## Summary of mean nearest-neighbour distance and Young's modulus across crystals that contain calcium

You'll find 14 crystals that contain calcium listed below together with their mean nearest-neighbour distance and Young's modulus, each calculated with PBEsol using Quantum ESPRESSO.

```
crystal	mean nearest-neighbour distance (Å)	Young's modulus (GPa)
CaGaSiH (P3m1)	2.0660	108
CaZn3O4 (R-3m)	2.1775	156
CaF2 (rutile)	2.2413	64
CaH2 (fluorite)	2.3223	79
CaTlF3 (cubic perovskite)	2.3938	67
Sr2CaF6 (Immm)	2.3992	93
CaSi (Cmcm)	2.7393	99
CaYPS (P4/mmm)	2.8007	130
CaPd2 (cubic Laves)	2.8453	116
CaSe (P6_3/mmc)	2.8651	31
Ca3Cd2Hg (P-3m1)	3.2229	57
Ca3Tl2Cd (P-3m1)	3.2681	55
CaPb (P4/mmm)	3.3794	51
SrCa (P4/mmm)	4.0155	18
```

Broadly, the larger the mean nearest-neighbour distance, the lower the Young's modulus, though the rule is not strict. CaPd2 has a larger mean nearest-neighbour distance than CaF2 (2.8453 Å against 2.2413 Å), but its Young's modulus, 116 GPa, is higher than that of CaF2, 64 GPa. Although CaPd2 and CaSe share nearly the same mean nearest-neighbour distance, 2.8453 Å against 2.8651 Å, the Young's modulus of CaPd2 is 116 GPa and that of CaSe is 31 GPa, a clear difference.